For 6 crystals that contain tantalum, the table lists minimum direct gaps as calculated at the TASK level in GPAW. Structural relaxation was done separately, with PBEsol, before these runs. The mean atomic mass needs no calculation. I derived it from the formula of each crystal.

```
crystal,structure,mean atomic mass (u),minimum direct gap (eV)
K2TaNbO6,P4/mmm,45,2.8
Ta2O5,Cmmm,63,3.8
LiTaO3,R3c,47,4.8
RbLiTa2O6,Fm-3m,55,3.2
KTaO3,cubic perovskite,54,3.8
Ba2TaBiO6,Fm-3m,76,3.5
```

Of all entries, LiTaO3 shows the largest minimum direct gap (4.8 eV) and K2TaNbO6 the smallest (2.8 eV). In this set, knowing the mean atomic mass of a crystal tells little about its minimum direct gap.